The following 9 films that contain germanium were calculated with r2SCAN. The program was VASP. The table shows their band gap, ionisation energy and electron affinity. The geometries were not relaxed with the same method. They had been relaxed with PBE in advance.

| crystal | crystal structure | film | band gap (eV) | ionisation energy (eV) | electron affinity (eV) |
|---|---|---|---|---|---|
| Ge3Cl(0001) | – | 10 Å, H-capped, Cl at the surface | 0.229 | 6.08 | 5.9 |
| Ge2SnTe3(010) | Cm | 6.5 Å | 0.573 | 4.91 | 4.3 |
| GeTe(11-20) | R3m | 8.5 Å | 0.796 | 4.87 | 4.1 |
| GeO2(001) | rutile | 4.4 Å | 0.883 | 7.30 | 6.4 |
| Ge2TeS(010) | Cm | 12.1 Å | 1.077 | 5.15 | 4.1 |
| Si2Ge(010) | Imm2 | 11.8 Å, H-capped | 1.198 | 4.73 | 3.5 |
| ZrGeO4(100) | I-4m2 | 7.7 Å | 3.206 | 6.99 | 3.8 |
| SiGeO4(001) | P2_1/c | 7.1 Å | 3.653 | 7.57 | 3.9 |
| LiGeBO4(100) | I-4 | 11.4 Å | 3.950 | 7.58 | 3.6 |

- Among these crystals, the electron affinity of GeO2(001) is largest, namely 6.4 eV. That of Si2Ge(010) is smallest, namely 3.5 eV.
- On the whole, the band gap is smaller where the electron affinity is larger. This is a tendency, not a law.
- Compare GeO2(001) and Ge2SnTe3(010). The electron affinity of GeO2(001) is larger, at 6.4 eV against 4.3 eV. Yet its band gap is larger: 0.883 eV against 0.573 eV.